**Fermi velocity, formation energy and lattice parameter a of crystals with the Heusler structure that contain tin**

The following table gives calculated Fermi velocity, formation energy and lattice parameter a for 6 crystals with the Heusler structure that contain tin. The calculations used rSCAN and were carried out in VASP 6.6.1.

| crystal | mean Fermi velocity (×10⁵ m/s) | formation energy (eV/atom) | a (Å) |
|---|---|---|---|
| Ni2PdSn | 6.0 | −0.2083 | 6.032 |
| MnCo2Sn | 5.2 | −0.1840 | 5.942 |
| Ni2CuSn | 6.6 | −0.1229 | 5.914 |
| Ni2AuSn | 7.1 | −0.0879 | 6.131 |
| InNi2Sn | 8.6 | −0.0518 | 6.259 |
| CoNi2Sn | 1.9 | 0.0446 | 5.889 |

The formation energy spans a range from −0.2083 eV/atom for Ni2PdSn up to 0.0446 eV/atom for CoNi2Sn. In this table, Fermi velocity and formation energy show no clear relation to each other.